Crystals that contain cobalt and their calculated net spin moment per atom, degree of spin polarisation near the Fermi level and density of states near the Fermi level

The table lists the net spin moment per atom, degree of spin polarisation near the Fermi level and density of states near the Fermi level of 10 crystals that contain cobalt, as calculated with r2SCAN+rVV10 in VASP. Prior to these calculations, all structures were relaxed using r2SCAN.

<table>
<tr><th>crystal</th><th>net moment per atom (μB)</th><th>degree of spin polarisation (%)</th><th>DOS within 0.2 eV of the Fermi level (states/eV per atom)</th></tr>
<tr><td>MnCo3Ni (R3m)</td><td>1.97</td><td>59.0</td><td>0.70</td></tr>
<tr><td>FeCo3Ni (R3m)</td><td>1.80</td><td>67.2</td><td>0.79</td></tr>
<tr><td>FeCo2Pd (I4/mmm)</td><td>1.77</td><td>63.8</td><td>0.73</td></tr>
<tr><td>CoNi2 (CdI2 type)</td><td>1.07</td><td>72.8</td><td>1.01</td></tr>
<tr><td>Fe3CoB4 (Pm)</td><td>0.67</td><td>28.4</td><td>0.58</td></tr>
<tr><td>Al4Co2Pt (Cm)</td><td>0.25</td><td>20.8</td><td>0.30</td></tr>
<tr><td>Al4Co2Ni (Cm)</td><td>0.22</td><td>23.8</td><td>0.37</td></tr>
<tr><td>Al4CoPtIr2 (Cmmm)</td><td>0.15</td><td>41.6</td><td>0.21</td></tr>
<tr><td>Al2CoRh (P4/mmm)</td><td>0.09</td><td>48.4</td><td>0.25</td></tr>
<tr><td>Al4CoPtRu2 (Cmmm)</td><td>0.06</td><td>2.2</td><td>0.35</td></tr>
</table>

The degree of spin polarisation near the Fermi level ranges from 2.2 % for Al4CoPtRu2 to 72.8 % for CoNi2. Where the degree of spin polarisation near the Fermi level is higher, the density of states near the Fermi level is, as a rule, higher too. An exception is formed by Al4CoPtIr2 and Al4CoPtRu2: the degree of spin polarisation near the Fermi level of Al4CoPtIr2 (41.6 %) is higher than that of Al4CoPtRu2 (2.2 %), yet its density of states near the Fermi level (0.21 states/eV per atom) is lower than that of Al4CoPtRu2 (0.35 states/eV per atom). For the 5 crystals that contain aluminium, the degree of spin polarisation near the Fermi level averages 27.4 %, whereas the remaining crystals average 58.2 %.